### Crystals of space group Cc: density, mean nearest-neighbour distance and band gap

For 10 crystals of space group Cc, the table gives the density, mean nearest-neighbour distance and band gap that r2SCAN calculations in the unnamed code yield. We take the mean atomic mass from the chemical formula. No calculation is needed for it.

| crystal | density (g/cm³) | mean nearest-neighbour distance (Å) | band gap (eV) | mean atomic mass (u) |
|---|---|---|---|---|
| TiSiN2O | 2.8 | 1.706 | 2.839 | 23.99 |
| Ca2MgN2 | 2.7 | 2.185 | 1.377 | 26.49 |
| Al2S3 | 2.3 | 2.223 | 3.483 | 30.03 |
| ZrSiN2O | 3.5 | 1.727 | 3.815 | 32.66 |
| ScAlInN3 | 4.8 | 1.971 | 2.809 | 38.13 |
| HfSiN2O | 5.5 | 1.722 | 4.161 | 50.12 |
| Mg2CdSe3 | 4.1 | 2.586 | 2.466 | 66.32 |
| Cs3La3Si2Cl4 | 3.6 | 3.062 | 0.881 | 84.45 |
| YPd3I2N2 | 6.3 | 2.199 | 0.000 | 86.25 |
| BaPI | 4.4 | 2.849 | 0.559 | 98.40 |

Crystals with a higher mean atomic mass mostly have a higher density as well. Cs3La3Si2Cl4 runs against this tendency: its mean atomic mass is higher than that of ScAlInN3 (84.45 u against 38.13 u), yet its density is lower (3.6 g/cm³ against 4.8 g/cm³). More room per atom explains the lower density of Cs3La3Si2Cl4: each atom occupies 38.497 Å³, against 13.210 Å³ in ScAlInN3. This difference exceeds the effect of its heavier atoms. Compare Al2S3 with TiSiN2O as well. Here the higher mean atomic mass belongs to Al2S3 (30.03 u, while TiSiN2O has 23.99 u), and still Al2S3 shows a lower density, namely 2.3 g/cm³ against 2.8 g/cm³. Density divides the mean atomic mass by the volume per atom. The heavier atoms of Al2S3 raise the numerator, but its volume per atom of 21.900 Å³, against 14.047 Å³ for TiSiN2O, raises the denominator even more, so Al2S3 is less dense.